Crystals that contain potassium: band gap, minimum optical phonon frequency and maximum zone-centre phonon frequency without LO shift

Calculated values (PBEsol, VASP) of the band gap, minimum optical phonon frequency and maximum zone-centre phonon frequency without LO shift are listed for 11 crystals that contain potassium. No calculation is needed for the mean atomic mass, which follows from the formula.

```
crystal             band gap (eV)  mean atomic mass (u)  min. optical phonon at Γ (cm⁻¹)  max. phonon at Γ, no LO shift (cm⁻¹)
K2TaBiO6 (Amm2)              0.00                 56.41                            70.73                                699.55
K2SnF6 (Fm-3m)               5.45                 34.54                           −71.80                                552.32
KCNO (R3m)                   4.43                 20.28                           115.95                               2232.48
KBi2 (cubic Laves)           0.00                152.35                            38.51                                102.80
KNa2Sb (Heusler)             0.77                 51.71                            91.46                                145.76
KSe3Cl (R3m)                 0.70                 62.29                           −27.03                                294.26
KNbS3 (Amm2)                 0.00                 45.64                            79.52                                419.66
KNaTa2S6 (P4/mmm)            0.00                 61.63                           −32.02                                441.80
K2MoO4 (spinel)              4.57                 34.02                            60.47                                884.55
K2ZnO2 (Immm)                0.52                 35.11                          −138.40                                502.46
K3Cu3P2 (R-3m)               1.21                 46.23                            81.10                                375.41
```

Band gap and mean atomic mass mostly run opposite: a larger band gap usually means a lower mean atomic mass. KSe3Cl and KNbS3 go against this. KSe3Cl has the larger band gap (0.70 eV against 0.00 eV), yet its mean atomic mass is higher: 62.29 u against 45.64 u.

As a rule, PBEsol gives band gaps that are smaller than measured ones. Imaginary phonon frequencies appear in the table as negative values. A structure with such a frequency is not stable in the form computed.